Calculated surface energy and work function of films that contain platinum

Using GPAW at the PBEsol level, we calculated the surface energy and work function of 15 films that contain platinum. The results are tabulated below.

```
crystal          crystal structure    film  surface energy (J/m²)  work function (eV)
CuPtSn2(11-20)               P-3m1   4.1 Å                    1.0                4.30
PtIr(11-20)                   R-3m   6.9 Å                    2.7                5.21
HfPtSi(110)                   Pnma  10.0 Å                    2.4                4.17
PdPt2Sn6(10-10)              P-3m1  11.8 Å                    0.9                4.44
AuPt(10-10)                   R-3m   5.7 Å                    1.6                5.55
Hf4CdPt(100)                  C2/m  16.9 Å                    2.7                4.16
CrPtTe4(10-10)               P-3m1  13.7 Å                    0.8                5.04
TiAl3NiPt(010)                Amm2   5.8 Å                    1.8                4.49
PtIrSi2(100)                Pmn2_1   5.3 Å                    2.1                4.93
Al3Pt2(10-10)                P-3m1  10.9 Å                    2.1                4.79
Cu3Pt(010)                    C2/m   8.1 Å                    2.0                4.68
NiPtGe2(010)                Pmc2_1  11.9 Å                    1.9                4.75
Pt2Si3(0001)              P6_3/mmc  12.0 Å                    1.3                4.36
CoPt(10-10)                   R-3m   4.6 Å                    2.3                5.17
PtBi2(100)                  I4/mmm   5.1 Å                    0.8                4.09
```

In terms of work function, the extremes are AuPt(10-10) (5.55 eV) and PtBi2(100) (4.09 eV). No clear trend links the surface energy to the work function across this set.